Table of ionisation energy and minimum direct gap for films that contain sulfur

This table contains 8 films that contain sulfur with their ionisation energy and minimum direct gap, calculated with PBE in CP2K.

| crystal | crystal structure | film | ionisation energy (eV) | minimum direct gap (eV) |
|---|---|---|---|---|
| CdS(11-20) | wurtzite | 6.3 Å | 6.027 | 2.1 |
| AlAgSeS(010) | Cc | 12.2 Å | 5.821 | 1.8 |
| Zn5Te2SeS2(010) | Imm2 | 4.1 Å | 5.074 | 1.8 |
| SrCaTeS(11-20) | R3m | 6.6 Å | 3.974 | 1.2 |
| BaSeS(010) | Cc | 9.8 Å | 4.398 | 1.2 |
| Ga2S3(11-20) | R-3c | 6.2 Å | 5.991 | 1.1 |
| CuInS2(110) | I-42d | 5.9 Å | 5.258 | 0.9 |
| NiPt3S4(110) | Pmmm | 9.0 Å | 5.259 | 0.3 |

Ionisation energy and minimum direct gap show no clear relation in this table. For CdS(11-20) and Ga2S3(11-20), ionisation energy is nearly the same, 6.027 eV and 5.991 eV. Minimum direct gap, at 2.1 eV and 1.1 eV, is clearly different.